Computed band gap and mean nearest-neighbour distance for crystals of space group P3m1

Below are 10 crystals of space group P3m1. For each one the table gives the band gap and mean nearest-neighbour distance, as calculated with PBEsol+D3(BJ) in SIESTA.

| crystal | band gap (eV) | mean nearest-neighbour distance (Å) |
|---|---|---|
| Zn3Hg3Te5S | 0.0 | 2.622 |
| Al3P2N | 0.0 | 2.127 |
| CdZnS2 | 1.6 | 2.370 |
| AlIn2As3 | 0.3 | 2.534 |
| Zn2PCl | 0.0 | 2.327 |
| Cd3TeS2 | 0.0 | 2.546 |
| Na3LiS4 | 1.1 | 2.471 |
| Hg3TeS2 | 0.0 | 2.564 |
| AlGa2As3 | 1.0 | 2.442 |
| Zn3TeS2 | 0.4 | 2.359 |

The mean nearest-neighbour distance of CdZnS2 is 2.370 Å, almost the same as the 2.359 Å of Zn3TeS2. Their band gap values are clearly apart, though, at 1.6 eV and 0.4 eV. For these crystals, mean nearest-neighbour distance and band gap do not follow each other in any clear way.

Band gaps from PBEsol+D3(BJ) usually come out smaller than measured ones.